This table holds the bulk modulus, density and elastic constant C44 of 11 crystals of space group P3m1. All values were computed in LAMMPS 22 Jul 2025 at the EAM level.

| crystal | bulk modulus (GPa) | density (g/cm³) | C44 (GPa) |
|---|---|---|---|
| Fe2Co5Ni3 | 167 | 8.70 | 53.13 |
| Ti2AlCu | 88 | 4.74 | 25.29 |
| FeCoPd | 165 | 9.64 | 47.03 |
| Fe8W3Mo | 241 | 11.76 | 86.04 |
| CoCu2Ag | 130 | 9.19 | 28.61 |
| TiCuAg2 | 108 | 8.31 | 29.50 |
| Co5Ni4Pt | 178 | 10.56 | 59.03 |
| Fe2Co5Pd3 | 170 | 9.64 | 51.54 |
| NiAg | 116 | 9.55 | 33.98 |
| AlCoNi | 186 | 6.83 | 65.02 |
| Fe2Co5Pt3 | 190 | 13.13 | 59.76 |

Sorting by bulk modulus roughly sorts by elastic constant C44 as well, in the same direction. Compare CoCu2Ag and TiCuAg2: the bulk modulus is 130 GPa for CoCu2Ag and 108 GPa for TiCuAg2, while the elastic constant C44 is 28.61 GPa and 29.50 GPa. So here the higher bulk modulus goes with the lower elastic constant C44. Taking only the 3 crystals that contain copper, the mean elastic constant C44 comes to 27.80 GPa, against 56.94 GPa for the remaining ones. The elastic constant C44 is highest for Fe8W3Mo (86.04 GPa) and lowest for Ti2AlCu (25.29 GPa).